Table below has 6 point defects in crystals that contain nitrogen. Columns: maximum gap near the Fermi level and maximum atomic spin moment. All values calculated with SCAN+rVV10 in VASP 6.6.1. Structures were relaxed beforehand with a different method, r2SCAN.

```
crystal     crystal structure                                      defect  max. gap near the Fermi level (eV)  max. spin moment of an atom (μB)
ZnGeN2                 Pna2_1                   V-doped, cell of 32 atoms                                 1.6                              0.96
SiGe3Sn2N8                R3m  Sn vacancy (6-fold site), cell of 27 atoms                                 0.2                              0.48
AgBC4N4                 P-43m                  Se-doped, cell of 40 atoms                                 2.4                              0.46
SrN6                     Fddd                   O-doped, cell of 42 atoms                                 1.9                              0.31
GaN                  wurtzite                  Te-doped, cell of 36 atoms                                 1.0                              0.22
Ag3SeNO3                  R3c                  Br-doped, cell of 32 atoms                                 0.7                              0.19
```

In this table, maximum atomic spin moment does not track maximum gap near the Fermi level in any visible way.